We calculated the volume per atom and density of 9 crystals that contain tin. The method was LDA, and the program was SIESTA 5.4.2. The results are in the table. Unlike the other columns, the mean atomic mass was not computed. It was derived from the formula. These were calculated crystals. The calculations did not show that all can be made, and some exist only on paper.

```
crystal          structure  volume per atom (Å³)  density (g/cm³)  mean atomic mass (u)
Mg4Si2GeSnN8            P1                11.571             4.10                 28.55
ZnSn3O4                R3m                16.207             6.22                 60.69
GeSnSe2O2             Cmmm                17.232             6.12                 63.55
Nb6AlSn               Pm-3                17.355             8.41                 87.89
HfSnSe2S2             P3m1                22.978             6.25                 86.54
MgSnSe3                R-3                24.246             5.20                 75.99
Mg2Sn         antifluorite                24.954             3.71                 55.77
ZrSnSe4               Cmmm                26.148             5.57                 87.64
Ge2Sn5Pb3              R3m                33.867             6.67                136.04
```

A higher density generally went with a higher mean atomic mass. This was a tendency, not a strict rule. ZnSn3O4 went against this. Its density was higher than that of MgSnSe3 (6.22 g/cm³ against 5.20 g/cm³). Yet its mean atomic mass was lower: 60.69 u against 75.99 u. MgSnSe3 was less dense than ZnSn3O4. This held even though its atoms were heavier. They occupied more space: 24.246 Å³ per atom compared with 16.207 Å³. With density equal to mean atomic mass over volume per atom, that was enough. The mean density was 4.34 g/cm³ for the 3 crystals that contain magnesium. It was 6.54 g/cm³ for all other crystals. Of all the crystals, Nb6AlSn reached the highest density: 8.41 g/cm³. Mg2Sn had the lowest density: 3.71 g/cm³.